## Films with (010) faces: calculated density of states near the Fermi level and work function

This table gathers calculated values of density of states near the Fermi level and work function for 14 films with (010) faces. The calculations used revPBE and were run in SIESTA. Structural relaxation was done separately, with PBEsol.

| crystal | crystal structure | film | DOS within 0.2 eV of the Fermi level (states/eV per atom) | work function (eV) |
|---|---|---|---|---|
| Ca2CuO3(010) | Immm | 5.7 Å | 0.359 | 3.21 |
| Al2CoNi(010) | Pmc2_1 | 4.9 Å | 0.470 | 3.48 |
| RhPbBi(010) | Ima2 | 13.4 Å | 0.562 | 3.57 |
| CoNiSiGe(010) | Pmc2_1 | 5.8 Å | 0.487 | 3.87 |
| Ni2SiGe(010) | Pmc2_1 | 11.3 Å | 0.489 | 3.99 |
| PdPtSiGe(010) | Pmc2_1 | 18.3 Å | 0.320 | 4.00 |
| CoCu3Ag(010) | Imm2 | 7.2 Å | 0.830 | 4.08 |
| Rh2Sn(010) | Pnma | 8.4 Å | 0.877 | 4.23 |
| Mn2CoNiP2(010) | P2_1/m | 6.8 Å | 0.679 | 4.25 |
| PtGe2(010) | Pnnm | 12.4 Å | 0.425 | 4.34 |
| Ag2Te(010) | P2_1/c | 8.8 Å | 0.083 | 4.49 |
| Nb2VWO8(010) | Cmm2 | 3.4 Å | 0.345 | 4.58 |
| Pt2SiGe(010) | P2_1/m | 3.6 Å | 0.622 | 4.75 |
| Si4GeC3(010) | Cm | 4.8 Å | 0.329 | 4.80 |

Si4GeC3(010) shows the largest work function in the table, at 4.80 eV, while Ca2CuO3(010) shows the smallest, at 3.21 eV. No clear trend links the density of states near the Fermi level to the work function within this table.